# Density of states near the Fermi level and work function for a set of films with (010) faces that contain germanium

For 6 films with (010) faces that contain germanium, density of states near the Fermi level and work function were calculated with PBEsol using VASP 6.6.1. The results are given below.

```
crystal        crystal structure    film  DOS within 0.2 eV of the Fermi level (states/eV per atom)  work function (eV)
PtIrSiGe(010)             Pmc2_1  18.2 Å                                                       0.19                 4.9
NiPtSiGe(010)             P2_1/m   5.3 Å                                                       0.55                 4.8
PtGe(010)                   Pnma   5.5 Å                                                       0.46                 4.8
NiPtGe2(010)              P2_1/c  14.8 Å                                                       0.39                 4.7
NiPdGe2(010)              P2_1/m   7.0 Å                                                       0.48                 4.6
GeSn2Pb3(010)               Imm2  20.9 Å                                                       0.28                 4.3
```

- The density of states near the Fermi level ranges from 0.19 states/eV per atom for PtIrSiGe(010) to 0.55 states/eV per atom for NiPtSiGe(010).
- No clear relation between density of states near the Fermi level and work function is seen in this table.
- Mean density of states near the Fermi level: 0.47 states/eV per atom for the 3 crystals that contain nickel, 0.31 states/eV per atom for the remaining ones.